The distance to the site's neighbours and change in volume per atom of point defects in crystals that contain ruthenium as calculated

I used the unnamed code with HSE06 to calculate the distance to the site's neighbours and change in volume per atom of 8 point defects in crystals that contain ruthenium. The table collects the results.

| crystal | crystal structure | defect | mean distance to neighbours (Å) | change in volume (%) |
|---|---|---|---|---|
| Al6Ni3PtRu2 | P4/mmm | 16.7% Ge | 2.800 | 1.38 |
| NbRu3 | Cu3Au type | Hf-doped, cell of 32 atoms | 2.770 | 0.63 |
| Nb3Ru | P4/mmm | Mo-doped, cell of 32 atoms | 2.749 | −0.39 |
| AlRu | CsCl type | 12.5% As | 2.715 | 2.52 |
| TiRu | CsCl type | Mo-doped, cell of 32 atoms | 2.644 | −0.09 |
| NbAlRu2 | Heusler | Si-doped, cell of 32 atoms | 2.624 | −0.63 |
| Ru2B3 | P6_3/mmc | Ga-doped, cell of 40 atoms | 2.321 | 2.74 |
| Ba2LaRuO6 | P-1 | N-doped, cell of 40 atoms | 1.637 | 0.54 |

In this table the largest distance to the site's neighbours belongs to Al6Ni3PtRu2 with 16.7% Ge, with 2.800 Å, and the smallest distance to the site's neighbours to N-doped Ba2LaRuO6, with 1.637 Å. Knowing the change in volume per atom of a crystal in this table tells little about its distance to the site's neighbours.